We compute the band gaps of 9 crystals of space group P-62m that contain phosphorus with PBEsol, using CP2K, and collect the results in the table below. The mean atomic mass does not come from the calculations but follows directly from the formula.

| crystal | mean atomic mass (u) | band gap (eV) |
|---|---|---|
| CaBPF10 | 20.9 | 7.13 |
| SrBPF10 | 24.6 | 7.16 |
| BaBPF10 | 28.4 | 7.19 |
| PbBPF10 | 33.8 | 5.84 |
| V4P2C | 39.7 | 0.00 |
| Mn2P | 46.9 | 0.00 |
| SrP | 59.3 | 0.39 |
| CaAgP | 59.6 | 0.00 |
| Mo4P2C | 65.4 | 0.00 |

A higher mean atomic mass mostly goes with a smaller band gap in this set. BaBPF10 and CaBPF10 illustrate a departure: the mean atomic mass is 28.4 u for BaBPF10 and 20.9 u for CaBPF10, but the band gap of BaBPF10 (7.19 eV) is larger than that of CaBPF10 (7.13 eV). The band gap grows steadily through CaBPF10 7.13 eV, SrBPF10 7.16 eV, BaBPF10 7.19 eV, where a single element descends its group.